The entries in the table are the mean nearest-neighbour distance, minimum optical phonon frequency, maximum zone-centre phonon frequency without LO shift and density of 19 crystals that contain selenium, computed with MACE-MPA-0 in MACE.

| crystal | mean nearest-neighbour distance (Å) | min. optical phonon at Γ (cm⁻¹) | max. phonon at Γ, no LO shift (cm⁻¹) | density (g/cm³) |
|---|---|---|---|---|
| Mg2SeS (R-3m) | 2.6639 | 118.67 | 324.4 | 3.445 |
| Mn2TeSe (P-6m2) | 2.7581 | 100.91 | 162.5 | 6.033 |
| Zn3SeS2 (I-4m2) | 2.3881 | 71.72 | 296.9 | 4.401 |
| MgZn2Se3 (Imm2) | 2.5084 | 61.81 | 269.7 | 4.364 |
| Mg3Te2Se (P-3m1) | 2.8905 | 54.89 | 267.4 | 4.574 |
| LiGa3As2Se2 (P-4m2) | 2.4861 | 54.34 | 350.4 | 4.567 |
| ZnAg2SiSe2S2 (C2) | 2.3304 | 43.02 | 448.5 | 4.751 |
| CuAgGeSe3 (Cm) | 2.4425 | 40.16 | 244.4 | 5.483 |
| BiSb3Te4Se2 (Cm) | 2.9161 | 38.58 | 177.1 | 6.164 |
| Cd3TeSeS (Imm2) | 2.6798 | 35.04 | 229.2 | 5.173 |
| La2FeP2Se (P-6m2) | 2.6036 | 28.74 | 470.9 | 4.200 |
| RuSe2 (rutile) | 2.4459 | 15.03 | 250.6 | 6.952 |
| TaNbSe5 (Pm) | 2.4924 | −35.45 | 207.7 | 5.615 |
| Ge5Se2S3 (Imm2) | 2.6108 | −43.14 | 218.1 | 4.747 |
| GeSnSe4 (Cmmm) | 2.6280 | −57.98 | 161.0 | 5.331 |
| CaOsSe3 (I4/mcm) | 2.6200 | −59.81 | 235.3 | 7.000 |
| Pb4TeSeS2 (I-4m2) | 3.0122 | −59.87 | 185.0 | 7.547 |
| Na2Bi2Te3Se (Imm2) | 3.0668 | −87.60 | 153.8 | 6.062 |
| ZrHgSeO2 (P4/mmm) | 2.3662 | −184.44 | 477.8 | 6.920 |

On the whole, the density is lower where the minimum optical phonon frequency is higher. Mn2TeSe and La2FeP2Se show that the rule can fail. The minimum optical phonon frequency is higher for Mn2TeSe (100.91 cm⁻¹) than for La2FeP2Se (28.74 cm⁻¹), whereas the density is higher for Mn2TeSe (6.033 g/cm³) than for La2FeP2Se (4.200 g/cm³).

Another case of this kind is BiSb3Te4Se2 compared with Ge5Se2S3. Although the minimum optical phonon frequency of BiSb3Te4Se2 (38.58 cm⁻¹) is higher than that of Ge5Se2S3 (−43.14 cm⁻¹), the density of BiSb3Te4Se2 (6.164 g/cm³) is higher than that of Ge5Se2S3 (4.747 g/cm³). Taking the 3 crystals that contain magnesium as one group and the rest as another, the mean density comes to 4.128 g/cm³ and 5.684 g/cm³.

When reading the phonon table, keep in mind that a negative value is the usual way of writing an imaginary frequency. Even a single one is enough to conclude that the structure is not stable in this form.